The table below gives the Fermi velocity and density of states near the Fermi level of 12 crystals of space group I4/mmm, calculated with LDA in FLEUR MaX-R8.1. The structures used here had already been relaxed with another method, PBEsol. One column is not a result of the calculations at all: the mean atomic mass is given by the formula.

```
crystal  mean Fermi velocity (×10⁵ m/s)  DOS within 0.2 eV of the Fermi level (states/eV per atom)  mean atomic mass (u)
AlCu2                             10.40                                                       0.24                    51
Au                                13.63                                                       0.29                   197
WGe2                               4.68                                                       0.29                   110
Cu                                10.86                                                       0.31                    64
ScAu2                              5.74                                                       0.36                   146
PtBi2                              7.47                                                       0.45                   204
In3Au                             12.62                                                       0.45                   135
Zr2Ag                              4.15                                                       0.64                    97
Ti2Zn                              2.73                                                       1.01                    54
Mn3Ga                              2.47                                                       1.05                    59
Mn3Al                              2.38                                                       1.11                    48
La3Hg                              3.74                                                       1.29                   154
```

The highest density of states near the Fermi level in the table belongs to La3Hg, at 1.29 states/eV per atom, and the lowest to AlCu2, at 0.24 states/eV per atom. Here density of states near the Fermi level and Fermi velocity tend to go in opposite directions: where the density of states near the Fermi level is higher, the Fermi velocity is mostly lower. A counterexample is In3Au, which has a higher density of states near the Fermi level than WGe2 (0.45 states/eV per atom against 0.29 states/eV per atom) and still a Fermi velocity that is higher (12.62 ×10⁵ m/s against 4.68 ×10⁵ m/s). The 3 crystals that contain gold have a mean density of states near the Fermi level of 0.37 states/eV per atom. For the others the mean is 0.71 states/eV per atom.